Calculated distance to the site's neighbours, change in volume per atom and maximum gap near the Fermi level of arsenic-doped crystals

Listed below are 9 arsenic-doped crystals together with their distance to the site's neighbours, change in volume per atom and maximum gap near the Fermi level. Each value is the result of a PBE calculation performed in CP2K 2026.2.

\begin{tabular}{lrrrrr}
\hline
crystal & crystal structure & defect & mean distance to neighbours (Å) & change in volume (\%) & max. gap near the Fermi level (eV) \\
\hline
Cd4SeS3 & Amm2 & As-doped, cell of 32 atoms & 2.632 & -0.1 & 0.31 \\
Cd2TeSe & R3m & As-doped, cell of 28 atoms & 2.623 & -0.3 & 0.25 \\
ScPO4 & I4\_1/amd & As-doped, cell of 36 atoms & 1.708 & 1.9 & 3.88 \\
PbSbS2Br & C2/m & As-doped, cell of 30 atoms & 2.874 & 0.4 & 0.77 \\
PbTe & rock salt & As-doped, cell of 32 atoms & 3.091 & -2.0 & 0.57 \\
Si7Ge & P-43m & As-doped, cell of 32 atoms & 2.451 & -0.3 & 0.26 \\
Pb3TeS2 & P-3m1 & As-doped, cell of 24 atoms & 3.064 & -2.4 & 0.21 \\
Si & diamond & As-doped, cell of 32 atoms & 2.445 & 0.1 & 0.55 \\
Si5Ge & P3m1 & As-doped, cell of 36 atoms & 2.443 & -0.2 & 0.51 \\
\hline
\end{tabular}

A larger maximum gap near the Fermi level mostly goes together with a larger change in volume per atom in this table. Not every pair follows the trend, however. As-doped PbTe has a larger maximum gap near the Fermi level than As-doped Cd4SeS3, with 0.57 eV compared with 0.31 eV, but its change in volume per atom of -2.0 % is smaller than the -0.1 % of As-doped Cd4SeS3. The maximum gap near the Fermi level ranges from 0.21 eV for As-doped Pb3TeS2 to 3.88 eV for As-doped ScPO4.